# Crystals that contain oxygen: calculated band gaps

Using HSE06 as implemented in VASP, we computed the band gaps of 9 crystals that contain oxygen. The table below summarizes these values. The calculations start from structures that had already been relaxed with r2SCAN. The mean atomic mass in the table is not a calculated result, but follows directly from the chemical formula.

```
crystal    structure  mean atomic mass (u)  band gap (eV)
Zn5Cd3O8          Pm                  49.5          1.422
MgZnSi2O6       C2/c                  24.2          5.978
Hf2SnO6         Immm                  63.5          3.588
Nb2VSbO10         Pm                  37.0          1.724
Cu2O           Pn-3m                  47.7          2.059
Lu2Y2S3O3         C2                  67.2          4.120
LuGaIn2O6      P-6m2                  57.0          3.179
ZrHfO4         P-4m2                  55.6          5.955
BaHfTi2O7       Imma                  47.6          4.069
```

Sorting the crystals by band gap brings no visible order to their mean atomic mass. The band gap ranges from 1.422 eV for Zn5Cd3O8 up to 5.978 eV for MgZnSi2O6.

Of the entries, 3 crystals contain hafnium, and their mean band gap is 4.537 eV, whereas the remaining crystals average 3.080 eV. With an almost equal band gap, 4.120 eV for Lu2Y2S3O3 and 4.069 eV for BaHfTi2O7, the two crystals still differ clearly in their mean atomic mass: 67.2 u against 47.6 u.